### A look at the transverse speed of sound, formation energy, lattice parameter a and Poisson's ratio of crystals of the CsCl type

What follows is a table of transverse speed of sound, formation energy, lattice parameter a and Poisson's ratio for 13 crystals of the CsCl type, all of it calculated with PBEsol in VASP.

```json
[
  {"crystal": "FeRu", "transverse speed of sound (km/s)": 3.2, "formation energy (eV/atom)": 0.2088, "a (Å)": 2.914, "Poisson's ratio": 0.32},
  {"crystal": "TiCu", "transverse speed of sound (km/s)": 2.6, "formation energy (eV/atom)": -0.0471, "a (Å)": 3.041, "Poisson's ratio": 0.36},
  {"crystal": "VCr", "transverse speed of sound (km/s)": 2.9, "formation energy (eV/atom)": -0.0869, "a (Å)": 2.876, "Poisson's ratio": 0.39},
  {"crystal": "TaW", "transverse speed of sound (km/s)": 2.1, "formation energy (eV/atom)": -0.0979, "a (Å)": 3.210, "Poisson's ratio": 0.36},
  {"crystal": "VFe", "transverse speed of sound (km/s)": 2.8, "formation energy (eV/atom)": -0.1671, "a (Å)": 2.840, "Poisson's ratio": 0.38},
  {"crystal": "YCu", "transverse speed of sound (km/s)": 2.4, "formation energy (eV/atom)": -0.2217, "a (Å)": 3.424, "Poisson's ratio": 0.29},
  {"crystal": "RuGe", "transverse speed of sound (km/s)": 2.8, "formation energy (eV/atom)": -0.2956, "a (Å)": 2.999, "Poisson's ratio": 0.34},
  {"crystal": "ZrZn", "transverse speed of sound (km/s)": 2.6, "formation energy (eV/atom)": -0.2989, "a (Å)": 3.295, "Poisson's ratio": 0.32},
  {"crystal": "ScZn", "transverse speed of sound (km/s)": 3.1, "formation energy (eV/atom)": -0.3842, "a (Å)": 3.303, "Poisson's ratio": 0.26},
  {"crystal": "MnSi", "transverse speed of sound (km/s)": 4.3, "formation energy (eV/atom)": -0.4689, "a (Å)": 2.767, "Poisson's ratio": 0.29},
  {"crystal": "GaRh", "transverse speed of sound (km/s)": 2.4, "formation energy (eV/atom)": -0.7035, "a (Å)": 2.996, "Poisson's ratio": 0.36},
  {"crystal": "RuSi", "transverse speed of sound (km/s)": 3.7, "formation energy (eV/atom)": -0.7181, "a (Å)": 2.911, "Poisson's ratio": 0.31},
  {"crystal": "CsCl", "transverse speed of sound (km/s)": 1.6, "formation energy (eV/atom)": -1.9967, "a (Å)": 4.071, "Poisson's ratio": 0.26}
]
```

As a rule of thumb, the lattice parameter a and the transverse speed of sound pull in opposite directions here: where the lattice parameter a is larger, the transverse speed of sound tends to be lower. ScZn and GaRh break the pattern. With 3.303 Å, ScZn has the larger lattice parameter a (against 2.996 Å for GaRh), while its transverse speed of sound of 3.1 km/s is higher than the 2.4 km/s of GaRh. If I sort the table by transverse speed of sound, MnSi comes out on top at 4.3 km/s and CsCl at the bottom at 1.6 km/s.